Calculated mean nearest-neighbour distance and density of crystals that contain tantalum

We calculated the mean nearest-neighbour distance and density for 12 crystals that contain tantalum using HSEsol+SOC in the unnamed plane-wave code, and the results are gathered in the table. The mean atomic mass column is derived from the formula and is not a computed property.

| crystal | mean nearest-neighbour distance (Å) | density (g/cm³) | mean atomic mass (u) |
|---|---|---|---|
| Ta5Mo3 (P4/mmm) | 2.7361 | 14.9 | 149.1 |
| Ta2Al3Pt (P6_3/mmc) | 2.6116 | 11.7 | 106.3 |
| Ta2Al3Ir (P6_3/mmc) | 2.6153 | 11.8 | 105.8 |
| Ti2Ta (Cmcm) | 2.7584 | 8.9 | 92.2 |
| Ta2Al3Rh (P6_3/mmc) | 2.5983 | 10.1 | 91.0 |
| Ta2Al3Ni (P6_3/mmc) | 2.5587 | 9.7 | 83.6 |
| TaMoN2 (Pmma) | 2.1585 | 12.7 | 76.2 |
| TaNbN2 (Pmma) | 2.1831 | 12.2 | 75.5 |
| ZrTaN2 (Pmma) | 2.2195 | 11.4 | 75.0 |
| TaNbBi2O8 (P2) | 1.9894 | 8.8 | 68.3 |
| TiTaNb2C4 (P3m1) | 2.0873 | 7.8 | 57.8 |
| TaNbGa2O8 (P2) | 1.9076 | 7.2 | 45.1 |

Looking down the table, you will see that a larger mean nearest-neighbour distance mostly comes with a higher mean atomic mass, although not in every case. There are exceptions, Ta2Al3Pt among them. Its mean atomic mass (106.3 u) is higher than that of Ti2Ta (92.2 u), while its mean nearest-neighbour distance (2.6116 Å) is smaller than that of Ti2Ta (2.7584 Å). At 2.7584 Å, Ti2Ta tops the table in mean nearest-neighbour distance, while TaNbGa2O8 sits at the bottom with 1.9076 Å.